## Crystals that contain antimony and their calculated transverse speed of sound, elastic constant C44, Young's modulus and mean nearest-neighbour distance

Collected here are the transverse speed of sound, elastic constant C44, Young's modulus and mean nearest-neighbour distance of 9 crystals that contain antimony. None of the values is taken from experiment, since each was obtained in a CHGNet 0.3.0 calculation with the chgnet package.

<table>
<tr><th>crystal</th><th>structure</th><th>transverse speed of sound (km/s)</th><th>C44 (GPa)</th><th>Young's modulus (GPa)</th><th>mean nearest-neighbour distance (Å)</th></tr>
<tr><td>GaAlSb2</td><td>P-4m2</td><td>1.091</td><td>8.2</td><td>16.2</td><td>2.6828</td></tr>
<tr><td>GaSb</td><td>wurtzite</td><td>1.116</td><td>2.5</td><td>18.4</td><td>2.6873</td></tr>
<tr><td>AlSb</td><td>wurtzite</td><td>1.392</td><td>3.0</td><td>22.7</td><td>2.6903</td></tr>
<tr><td>YSb</td><td>rock salt</td><td>1.370</td><td>6.6</td><td>30.7</td><td>3.1078</td></tr>
<tr><td>MnCuSb</td><td>half-Heusler</td><td>1.244</td><td>11.3</td><td>31.9</td><td>2.6279</td></tr>
<tr><td>NaSbO3</td><td>R-3</td><td>2.298</td><td>16.3</td><td>65.8</td><td>2.0789</td></tr>
<tr><td>MnNiSb</td><td>half-Heusler</td><td>1.822</td><td>23.9</td><td>68.5</td><td>2.5644</td></tr>
<tr><td>Ni3Sb</td><td>Cu3Au type</td><td>1.991</td><td>43.5</td><td>106.9</td><td>2.6338</td></tr>
<tr><td>Li2NbSbO6</td><td>R-3</td><td>3.785</td><td>82.3</td><td>178.5</td><td>1.9988</td></tr>
</table>

Within the table, YSb has the largest mean nearest-neighbour distance, at 3.1078 Å, while Li2NbSbO6 has the smallest, at 1.9988 Å. Crystals with a higher elastic constant C44 tend to have a smaller mean nearest-neighbour distance, although the trend is not strict. An exception to the trend appears when YSb is compared with GaSb. The elastic constant C44 of YSb, 6.6 GPa, is higher than that of GaSb, 2.5 GPa, and still its mean nearest-neighbour distance is larger, 3.1078 Å against 2.6873 Å. A second departure from this tendency appears for Ni3Sb and NaSbO3: although Ni3Sb has the higher elastic constant C44 (43.5 GPa against 16.3 GPa), its mean nearest-neighbour distance of 2.6338 Å is larger than the 2.0789 Å found for NaSbO3.